Calculated mean nearest-neighbour distance and surface energy of films that contain nickel

We calculate the mean nearest-neighbour distance and surface energy of 11 films that contain nickel with PET-OMat-S, using UPET, and collect the results in the table below.

<table>
<tr><th>crystal</th><th>crystal structure</th><th>film</th><th>mean nearest-neighbour distance (Å)</th><th>surface energy (J/m²)</th></tr>
<tr><td>CoNi2Si6(001)</td><td>Immm</td><td>17.1 Å</td><td>2.314</td><td>1.32</td></tr>
<tr><td>Co2NiSi6(100)</td><td>I4/mmm</td><td>5.6 Å</td><td>2.305</td><td>1.58</td></tr>
<tr><td>NiRuSi2(100)</td><td>Pmn2_1</td><td>7.5 Å</td><td>2.319</td><td>1.81</td></tr>
<tr><td>Ni7RuSi4(100)</td><td>C2/m</td><td>5.1 Å</td><td>2.276</td><td>1.95</td></tr>
<tr><td>Ni2SiGe(100)</td><td>Pmn2_1</td><td>10.2 Å</td><td>2.301</td><td>1.52</td></tr>
<tr><td>ScNi2Si2(100)</td><td>I4/mmm</td><td>5.7 Å</td><td>2.341</td><td>1.80</td></tr>
<tr><td>HfCoNiSi2(100)</td><td>P4/nmm</td><td>5.5 Å</td><td>2.327</td><td>2.25</td></tr>
<tr><td>MnGaNi2(100)</td><td>I4/mmm</td><td>3.8 Å</td><td>2.438</td><td>1.73</td></tr>
<tr><td>NiSe(10-10)</td><td>NiAs type</td><td>15.8 Å</td><td>2.471</td><td>0.45</td></tr>
<tr><td>InNiAg(100)</td><td>I4mm</td><td>9.4 Å</td><td>2.599</td><td>0.84</td></tr>
<tr><td>AlCoNiRu(110)</td><td>F-43m</td><td>8.1 Å</td><td>2.478</td><td>2.01</td></tr>
</table>

Of all entries, InNiAg(100) shows the largest mean nearest-neighbour distance (2.599 Å) and Ni7RuSi4(100) the smallest (2.276 Å). If you sort by mean nearest-neighbour distance, the surface energies come out with no clear pattern.